The table below covers 7 oxygen interstitials. Its columns give the maximum gap near the Fermi level, defect formation energy and maximum atomic spin moment. None of these values was measured. They come from PBEsol calculations in VASP.

| crystal | crystal structure | defect | max. gap near the Fermi level (eV) | defect formation energy (eV) | max. spin moment of an atom (μB) |
|---|---|---|---|---|---|
| MnGeO3 | R-3 | O interstitial, cell of 41 atoms | 1.014 | 2.110 | 4.4 |
| MgMnO2 | P2_1/m | O interstitial, cell of 33 atoms | 0.799 | 1.794 | 4.3 |
| ScFeBi2O6 | R3 | O interstitial, cell of 31 atoms | 0.470 | 1.236 | 3.9 |
| Sc3Al3WO12 | R3 | O interstitial, cell of 39 atoms | 2.673 | 2.374 | 0.6 |
| Ba3ZrTi2O9 | P-3m1 | O interstitial, cell of 31 atoms | 1.107 | 4.244 | 1.0 |
| Na2CuF4 | P2_1/c | O interstitial, cell of 29 atoms | 2.943 | 1.749 | 0.8 |
| NiF2 | rutile | O interstitial, cell of 25 atoms | 1.001 | 2.643 | 1.6 |

The maximum gap near the Fermi level spans a range from 0.470 eV for the O interstitial in ScFeBi2O6 to 2.943 eV for the O interstitial in Na2CuF4. Crystals with a larger maximum gap near the Fermi level tend to have a smaller maximum atomic spin moment. Compare the O interstitial in MnGeO3 with the O interstitial in ScFeBi2O6. The maximum gap near the Fermi level is 1.014 eV for the O interstitial in MnGeO3 and 0.470 eV for the O interstitial in ScFeBi2O6. By the tendency, you would expect the opposite of what we find: the maximum atomic spin moment of the O interstitial in MnGeO3 is larger, 4.4 μB against 3.9 μB. The O interstitial in MnGeO3 and the O interstitial in NiF2 have nearly the same maximum gap near the Fermi level, 1.014 eV and 1.001 eV. Their maximum atomic spin moment differs clearly: 4.4 μB against 1.6 μB.

We treat the defects as neutral. Atoms added or removed are exchanged with the pure elements, and the energies are given on that basis.